Results for films with (11-20) faces that contain antimony: ionisation energy, minimum direct gap and electron affinity

The table lists the ionisation energy, minimum direct gap and electron affinity of 8 films with (11-20) faces that contain antimony, calculated with r2SCAN in VASP 6.6.1. Before these calculations, all structures had been relaxed with PBEsol.

\begin{tabular}{lrrrrr}
\hline
crystal & crystal structure & film & ionisation energy (eV) & minimum direct gap (eV) & electron affinity (eV) \\
\hline
AlInSbN(11-20) & P3m1 & 3.9 Å & 5.33 & 1.87 & 3.453 \\
AlSb(11-20) & wurtzite & 6.5 Å & 5.24 & 1.04 & 4.548 \\
GaInSbAs(11-20) & P3m1 & 6.4 Å & 5.09 & 1.00 & 4.543 \\
B2SbAs(11-20) & R3m & 8.9 Å & 5.03 & 0.76 & 4.572 \\
InAlSb2(11-20) & R3m & 9.0 Å & 4.96 & 1.31 & 3.971 \\
In3SbPN(11-20) & P3m1 & 8.1 Å & 4.75 & 0.32 & 4.482 \\
SrCd2Sb2(11-20) & P-3m1 & 9.4 Å & 4.11 & 0.99 & 3.121 \\
LuScNi2Sb2(11-20) & R3m & 4.3 Å & 3.70 & 0.40 & 3.304 \\
\hline
\end{tabular}

In most pairs, the crystal with the larger minimum direct gap also has the higher ionisation energy. The tendency fails for InAlSb2(11-20) and GaInSbAs(11-20). Although InAlSb2(11-20) has the larger minimum direct gap, 1.31 eV against 1.00 eV, its ionisation energy of 4.96 eV is lower than the 5.09 eV of GaInSbAs(11-20). The 3 crystals that contain aluminium have a mean minimum direct gap of 1.41 eV, the others one of 0.69 eV.